Minimum direct gaps in crystals that contain hafnium

The minimum direct gaps of 19 crystals that contain hafnium follow. They were calculated with Quantum ESPRESSO, using PBEsol. Before these calculations, the structures were relaxed with r2SCAN. Unlike the other columns, the mean atomic mass follows from the formula.

| crystal | structure | minimum direct gap (eV) | mean atomic mass (u) |
|---|---|---|---|
| HfC | P6_3mc | 0.81 | 95 |
| ZrHf2TiO8 | P2 | 3.01 | 52 |
| HfSnPb2O6 | Pmm2 | 2.75 | 81 |
| Zr3HfO8 | C222 | 3.99 | 48 |
| HfCdO3 | C2/m | 2.86 | 68 |
| BaSrZrHfO6 | F-43m | 3.42 | 59 |
| HfPbO3 | I4/m | 2.29 | 87 |
| Hf3N2O3 | Cmcm | 3.50 | 76 |
| Y2Hf2O7 | Fd-3m | 3.30 | 59 |
| HfO2 | C2/m | 5.30 | 70 |
| HfWO5 | Pmn2_1 | 0.94 | 63 |
| BaSrHf2O6 | P4/mmm | 3.96 | 68 |
| HfTi3O8 | C2/m | 1.93 | 38 |
| Hf3Si3N8 | Imm2 | 2.10 | 52 |
| HfSiC2 | P3m1 | 0.76 | 58 |
| Hf5SiN8 | F-43m | 1.12 | 74 |
| HfSiO4 | Cmmm | 1.88 | 45 |
| KYHf2O6 | P4/mmm | 3.42 | 58 |
| Mg4HfSiO8 | C2/m | 3.50 | 31 |

No consistent relation between the minimum direct gap and the mean atomic mass appears in this set. The minimum direct gap ranges from 0.76 eV for HfSiC2 to 5.30 eV for HfO2.